**Sheets that contain tantalum: density of states near the Fermi level and work function**

What follows is a table of 9 sheets that contain tantalum together with their density of states near the Fermi level and work function. The values are not measured but calculated, using PBE as implemented in CP2K 2026.2. The crystal structures used here had been relaxed beforehand with PBE+D3(BJ).

| crystal | form | DOS within 0.2 eV of the Fermi level (states/eV per atom) | work function (eV) |
|---|---|---|---|
| TaTe2 | 5 layers | 0.78 | 4.38 |
| TaVTe4 | 2 layers | 0.50 | 4.41 |
| HfTaTe2S2 | single layer | 0.52 | 4.64 |
| TiTaSe2S2 | single layer | 0.45 | 5.17 |
| TaSnSe4 | 2 layers | 0.28 | 5.40 |
| TaSe2 | parallel, Se over a hollow | 0.78 | 5.41 |
| Ta2CS2 | single layer | 0.26 | 5.45 |
| Ta2PdS6 | single layer | 0.15 | 5.45 |
| TaBiSe4 | 2 layers | 0.28 | 5.57 |

The density of states near the Fermi level broadly moves against the work function, so that crystals whose work function is larger tend to have a density of states near the Fermi level that is lower. Compare TaSe2 and TaVTe4. Although the work function of TaSe2 is larger (5.41 eV against 4.41 eV), its density of states near the Fermi level (0.78 states/eV per atom) is higher than the 0.50 states/eV per atom of TaVTe4. Although the work function of TaSe2 (5.41 eV) is close to that of Ta2PdS6 (5.45 eV), the two are clearly apart in density of states near the Fermi level, with 0.78 states/eV per atom against 0.15 states/eV per atom.